Change in volume per atom and distance to the site's neighbours of point defects in crystals that contain aluminium, computed values

The change in volume per atom and distance to the site's neighbours of the 18 point defects in crystals that contain aluminium in the following table are calculated values, obtained with PET-MAD-S 1.6 as implemented in UPET 0.3.1.

| crystal | crystal structure | defect | change in volume (%) | mean distance to neighbours (Å) |
|---|---|---|---|---|
| AlGaAsN | Pmm2 | 25% C | 0.267 | 1.97 |
| Al3As2P | I-4m2 | N-doped, cell of 30 atoms | -4.361 | 2.02 |
| ScAlN2 | C2/m | Si-doped, +1% biaxial strain in the (001) plane, cell of 32 atoms | 0.495 | 2.05 |
| AlIn5N6 | P3m1 | 20% Sn | 0.448 | 2.12 |
| AlW2N | P6_3/mmc | O-doped, cell of 32 atoms | 0.132 | 2.23 |
| Zr3Ta3Al2C4 | P-3m1 | 25% N | -0.922 | 2.26 |
| Sc5AlN6 | P2/m | 20% Mg | -1.253 | 2.26 |
| Sc3AlN4 | I4/mmm | Pb-doped, cell of 32 atoms | 3.787 | 2.35 |
| AlGa5As2P4 | P3m1 | 20% Zn | -0.239 | 2.38 |
| Al2SbP | Ima2 | As-doped, cell of 32 atoms | 0.693 | 2.50 |
| Al6Ge5 | R-3c | Si-doped, cell of 44 atoms | -0.190 | 2.54 |
| AlIn3As3P | R3m | 16.7% Mg | -0.597 | 2.61 |
| GaAl3As4 | Pm | In-doped, cell of 32 atoms | 1.358 | 2.61 |
| AlInSbAs | R3m | Mg-doped, cell of 28 atoms | -0.320 | 2.67 |
| LiAl | Fd-3m | Ag-doped, cell of 32 atoms | 0.247 | 2.74 |
| NbAl3 | I4/mmm | Zn-doped, cell of 36 atoms | -0.295 | 2.80 |
| TaNbAl6 | P4/mmm | 4.17% Zn | -0.088 | 2.81 |
| ZrAl2Ga | I4/mmm | Zn-doped, cell of 36 atoms | -0.088 | 2.92 |

The change in volume per atom is largest for Pb-doped Sc3AlN4, at 3.787 %, and smallest for N-doped Al3As2P, at -4.361 %. No evident connection between the distance to the site's neighbours and the change in volume per atom emerges from these data. N-doped Al3As2P and Si-doped ScAlN2 nearly match in distance to the site's neighbours, at 2.02 Å and 2.05 Å, but not in change in volume per atom, where they give -4.361 % and 0.495 %.